**Calculated transverse speed of sound, shear modulus and mean nearest-neighbour distance for crystals that contain tin**

The following table contains calculated values: the transverse speed of sound, shear modulus and mean nearest-neighbour distance of 10 crystals that contain tin, obtained with r2SCAN in GPAW. The mean atomic mass follows from the formula and is therefore not a calculated result.

```
crystal                     transverse speed of sound (km/s)  shear modulus (GPa)  mean atomic mass (u)  mean nearest-neighbour distance (Å)
Mg2Sn (antifluorite)                                   3.193                36.72                    56                                2.926
MgCuSn (half-Heusler)                                  2.650                40.72                    69                                2.677
CsSnCl3 (cubic perovskite)                             1.803                11.21                    72                                3.014
In2CdSnP4 (I-42m)                                      2.647                33.29                    73                                2.535
SiSn (P-6m2)                                           3.046                41.76                    73                                2.486
SiSn (P3m1)                                            3.059                42.01                    73                                2.519
ZnSnAs2 (I-42d)                                        2.569                36.30                    83                                2.501
In2CdSnAs4 (I-42m)                                     2.220                27.48                    95                                2.629
MgSnPbTe3 (P3m1)                                       1.938                24.45                   122                                3.102
CsSnI3 (cubic perovskite)                              1.426                 8.78                   126                                3.380
```

Of the crystals listed, SiSn (P3m1) has the highest shear modulus, 42.01 GPa, and CsSnI3 the lowest, 8.78 GPa. In general, a higher transverse speed of sound goes together with a higher shear modulus. Compare Mg2Sn with SiSn (P-6m2). The transverse speed of sound is higher for Mg2Sn (3.193 km/s, against 3.046 km/s), while the shear modulus of Mg2Sn is lower (36.72 GPa, against 41.76 GPa).

Calculations such as these say nothing about whether each crystal can be made, and some of the crystals exist only on paper.